### Results on formation energy and net spin moment per atom for crystals that contain palladium

This report covers 19 crystals that contain palladium. Their formation energy and net spin moment per atom were obtained from PBEsol calculations carried out in Quantum ESPRESSO and are given in the following table. The mean atomic mass is included for reference. It is obtained from the formula and does not depend on the calculations.

| crystal | formation energy (eV/atom) | mean atomic mass (u) | net moment per atom (μB) |
|---|---|---|---|
| MnFe2Pd5Pt4 (Pmmm) | −0.19 | 123.25 | 1.10 |
| Ni2PdPt (R3m) | 0.03 | 104.72 | 0.50 |
| MnFePdPt (Cmmm) | −0.04 | 103.07 | 1.81 |
| CrPdSb2 (P-3m1) | −0.12 | 100.48 | 0.77 |
| FePd5 (Cm) | −0.05 | 97.99 | 0.81 |
| Fe3CoAuPd (Amm2) | 0.05 | 88.31 | 1.70 |
| CoPd4PtSi3 (Pm) | −0.59 | 84.88 | 0.09 |
| MnCoPd2 (Pmmm) | −0.03 | 81.68 | 0.00 |
| Mn2Ni4AuPd (Pmmm) | −0.07 | 81.00 | 1.22 |
| MnNi6Pd5 (P4/mmm) | 0.04 | 78.27 | 0.77 |
| CoNi2Pd2 (R3m) | 0.08 | 77.83 | 0.75 |
| CoNi2Pd2 (I4mm) | 0.04 | 77.83 | 0.75 |
| Ni5Pd2 (C2/m) | 0.04 | 72.33 | 0.60 |
| Ni3Pd (R-3m) | 0.08 | 70.62 | 0.60 |
| Ni3Pd (Cu3Au type) | 0.03 | 70.62 | 0.60 |
| Co3Pd3Si2 (Pmmm) | −0.27 | 69.03 | 0.40 |
| Co6Pd (C2/m) | 0.06 | 65.72 | 1.50 |
| MnFeNi5Pd (P4/mmm) | −0.07 | 63.83 | 1.22 |
| AlNi6Pd (P4/mmm) | −0.18 | 60.70 | 0.30 |

Averaged over the 4 crystals that contain platinum, the formation energy is −0.20 eV/atom. For the remaining crystals the mean is −0.02 eV/atom. Within this set of crystals, the formation energy gives no reliable indication of the net spin moment per atom.